### Defect formation energy, maximum shift of a host atom and outward shift of the neighbours for nitrogen vacancies

Listed below are 13 nitrogen vacancies. For each, the defect formation energy, maximum shift of a host atom and outward shift of the neighbours were calculated with SevenNet-0, using SevenNet 0.13.0.

```
crystal        crystal structure                                                                                         defect  defect formation energy (eV)  max. shift of a host atom (Å)  mean outward shift of neighbours (Å)
HfN                    NiAs type                                                                    N vacancy, cell of 35 atoms                          -0.2                          0.056                                -0.028
ScInN2                      R-3m                                                     N vacancy (next to 6 Sc), cell of 31 atoms                           4.2                          0.061                                 0.061
Sc8Al2GaInN12                P-1                                                      N vacancy (site 6 of 6), cell of 23 atoms                           4.1                          0.074                                 0.060
W2MoN3                     P-6m2                                                      N vacancy (next to 6 W), cell of 23 atoms                           1.3                          0.078                                 0.027
Y2ScAlN4                     R3m                                                      N vacancy (next to 6 Y), cell of 31 atoms                           4.2                          0.082                                 0.075
ScN                    rock salt                                                                    N vacancy, cell of 53 atoms                          -0.8                          0.149                                 0.149
Si4GeSnN8                     Pm                                                      N vacancy (site 6 of 8), cell of 27 atoms                           4.8                          0.166                                -0.076
Si2N2O                    Cmc2_1                                                                    N vacancy, cell of 29 atoms                           5.2                          0.173                                -0.164
Ba2Zr2N3F3                 P-4m2                                                      N vacancy (6-fold site), cell of 29 atoms                           4.2                          0.185                                 0.158
LiSiNO                    Pca2_1                                                                    N vacancy, cell of 31 atoms                           5.1                          0.234                                -0.176
Cu2NF                      P-4m2                                                                    N vacancy, cell of 31 atoms                          -1.9                          0.281                                -0.281
BC2N                      P222_1                           N vacancy, −0.8% biaxial strain in the (010) plane, cell of 63 atoms                           4.3                          0.325                                 0.296
InAlN2                      P3m1  N vacancy (next to 3 Al and 1 In), +1.5% biaxial strain in the (0001) plane, cell of 35 atoms                           3.4                          0.343                                 0.181
```

The defect formation energy ranges from -1.9 eV for the N vacancy in Cu2NF to 5.2 eV for the N vacancy in Si2N2O. The defect formation energy varies without a clear pattern when the crystals are compared by maximum shift of a host atom. Split the table by whether the crystals contain silicon. The 3 that do have a mean defect formation energy of 5.0 eV. The others average 2.3 eV.

All defects are neutral. Their energies refer to atoms exchanged with the pure elements.